### Formation energy and density for a set of crystals that contain molybdenum

Listed here are 8 crystals that contain molybdenum together with their formation energy and density. The calculations used r2SCAN+rVV10 as implemented in the unnamed plane-wave code. The mean atomic mass is not a calculated result. It follows from the formula.

| crystal | structure | formation energy (eV/atom) | mean atomic mass (u) | density (g/cm³) |
|---|---|---|---|---|
| Pd6MoSi6 | P6/mmm | -0.23 | 69.46 | 7.906 |
| MoO3 | P4/ncc | -2.07 | 35.99 | 4.481 |
| WMo3O12 | P4 | -2.13 | 41.48 | 5.171 |
| AlRh2Mo | P4/mmm | -0.65 | 82.19 | 9.927 |
| NbW2MoS8 | P-6m2 | -1.07 | 67.75 | 6.104 |
| TiTaMo2O8 | Pmm2 | -2.30 | 45.73 | 6.613 |
| ReMo3Se8 | Pmm2 | -0.61 | 92.15 | 7.446 |
| Ta2Mo2Te7Se | Pm | -0.40 | 127.16 | 8.225 |

Crystals with a higher density mostly have a higher mean atomic mass as well. The trend does not hold for Pd6MoSi6 and ReMo3Se8. Although the density of Pd6MoSi6 is higher (7.906 g/cm³ versus 7.446 g/cm³), its mean atomic mass is lower (69.46 u versus 92.15 u). The lower density of ReMo3Se8 comes entirely from the space its atoms occupy. Its volume per atom is 20.550 Å³, compared with 14.589 Å³ for Pd6MoSi6, and this more than offsets its heavier atoms. Of all entries, AlRh2Mo has the highest density (9.927 g/cm³) and MoO3 the lowest (4.481 g/cm³).